For 13 crystals that contain nitrogen, the elastic constant C12, transverse speed of sound and minimum optical phonon frequency were calculated with MACE-MPA-0, using MACE 0.3.16, and are listed in the table.

```
crystal    structure  C12 (GPa)  transverse speed of sound (km/s)  min. optical phonon at Γ (cm⁻¹)
AlIn3Sb3N       P3m1      53.18                               1.0                               24
TaNbN2          P3m1     198.67                               2.1                               94
CdGeN2           R3m      65.30                               2.5                               63
Sn3N4          I-43d      98.96                               2.5                               78
ZnAlSeN          R3m      67.52                               2.8                              115
HfTiCrN3        I4mm     176.41                               3.4                              111
Zr2HfNbN4        R3m     180.26                               3.6                               74
ZrTi2TaN4       P4mm     249.25                               3.7                               89
TiNb4N5       I4/mmm     293.04                               3.8                               46
V5CN4           R-3m     237.24                               3.8                               35
Ta5Nb5N12       P321     198.24                               4.0                               59
Nb4VC2N3       P-6m2     245.62                               4.3                               88
Sc4InN5         R-3m     104.01                               5.0                               89
```

Among these crystals, ZnAlSeN has the highest minimum optical phonon frequency (115 cm⁻¹) and AlIn3Sb3N the lowest (24 cm⁻¹). Across these entries, the transverse speed of sound and the minimum optical phonon frequency vary without an evident pattern between them.